This table gives calculated values of the mean nearest-neighbour distance, formation energy and minimum direct gap for 9 crystals that contain niobium, obtained with r2SCAN in GPAW. The mean atomic mass follows from the formula of each crystal and therefore does not depend on the calculations.

```
crystal           structure  mean nearest-neighbour distance (Å)  formation energy (eV/atom)  mean atomic mass (u)  minimum direct gap (eV)
NbFeBi         half-Heusler                               2.6204                        0.15                119.24                      1.5
YNbNi2Sn2               R3m                               2.5500                       -0.58                 89.44                      1.0
TaNbN2                   Pc                               2.2109                       -1.30                 75.47                      0.9
Ba2ScNbS6             Fm-3m                               2.6534                       -1.94                 60.49                      0.3
Ba2YNbO6              Fm-3m                               2.2168                       -3.40                 55.25                      3.5
Ba2ScNbO6             Fm-3m                               2.1938                       -3.42                 50.85                      3.2
TaNbO5               Pmc2_1                               1.8449                       -2.90                 50.55                      3.2
Na3NbS4               P-43m                               2.4851                       -1.28                 36.26                      3.4
NaNbO3     cubic perovskite                               2.1320                       -2.73                 32.78                      2.9
```

Sorted by mean atomic mass, the crystals fall roughly into the same order by mean nearest-neighbour distance. A higher mean atomic mass usually comes with a larger mean nearest-neighbour distance. The tendency does not hold for YNbNi2Sn2 and Ba2ScNbS6. The mean atomic mass of YNbNi2Sn2, 89.44 u, is higher than that of Ba2ScNbS6, 60.49 u, but its mean nearest-neighbour distance, 2.5500 Å, is smaller than the 2.6534 Å of Ba2ScNbS6.